# Table: substitution energy, distance to the site's neighbours and change in volume per atom for aluminium-doped crystals

The table lists substitution energy, distance to the site's neighbours and change in volume per atom for 7 aluminium-doped crystals, calculated with PET-OMAD-S in UPET.

```
crystal   crystal structure                      defect  substitution energy (eV)  mean distance to neighbours (Å)  change in volume (%)
Si5SnC6                P3m1  Al-doped, cell of 48 atoms                      −2.0                            1.964                −1.431
Cu3Ge                 P-6m2  Al-doped, cell of 36 atoms                      −0.8                            2.623                −0.703
TaGa3                I4/mmm  Al-doped, cell of 36 atoms                       0.0                            2.801                −0.036
MoSiAs               P4/nmm  Al-doped, cell of 24 atoms                       0.0                            2.564                 0.550
Be3P2                  Ia-3  Al-doped, cell of 40 atoms                       0.1                            2.325                 1.860
BaCu2As2             I4/mmm  Al-doped, cell of 25 atoms                      −0.6                            2.495                 2.422
Ru2B3              P6_3/mmc  Al-doped, cell of 40 atoms                       1.5                            2.338                 2.490
```

The highest substitution energy belongs to Al-doped Ru2B3 (1.5 eV), the lowest to Al-doped Si5SnC6 (−2.0 eV). A higher substitution energy mostly goes with a larger change in volume per atom. Compare Al-doped TaGa3 with Al-doped BaCu2As2: the substitution energy of Al-doped TaGa3 is higher at 0.0 eV (against −0.6 eV), but its change in volume per atom of −0.036 % is smaller than the 2.422 % of Al-doped BaCu2As2.